The table lists the band gaps of 13 crystals of space group P4mm, calculated with HSE06@PBE in GPAW. All structures were first relaxed with rev-vdW-DF2. The mean atomic mass follows directly from the formula and was not calculated.

| crystal | mean atomic mass (u) | band gap (eV) |
|---|---|---|
| ZnSn5O6 | 63 | 1.164 |
| CaSnO2 | 48 | 2.260 |
| Zn2Ge3Sn3O8 | 52 | 1.584 |
| LiPO2 | 17 | 1.665 |
| SnPb3O4 | 101 | 1.642 |
| ZnPb2O3 | 88 | 2.489 |
| MgCdPb2O4 | 77 | 2.115 |
| ZnGe2O3 | 43 | 1.976 |
| MgSnSe2 | 75 | 0.855 |
| LiSbO2 | 40 | 1.973 |
| PbSnS2 | 98 | 0.742 |
| Ge3Sn5O8 | 59 | 1.012 |
| PtGeO2 | 75 | 1.806 |

The largest band gap belongs to ZnPb2O3, at 2.489 eV. The smallest belongs to PbSnS2, at 0.742 eV. No clear link between band gap and mean atomic mass is visible here.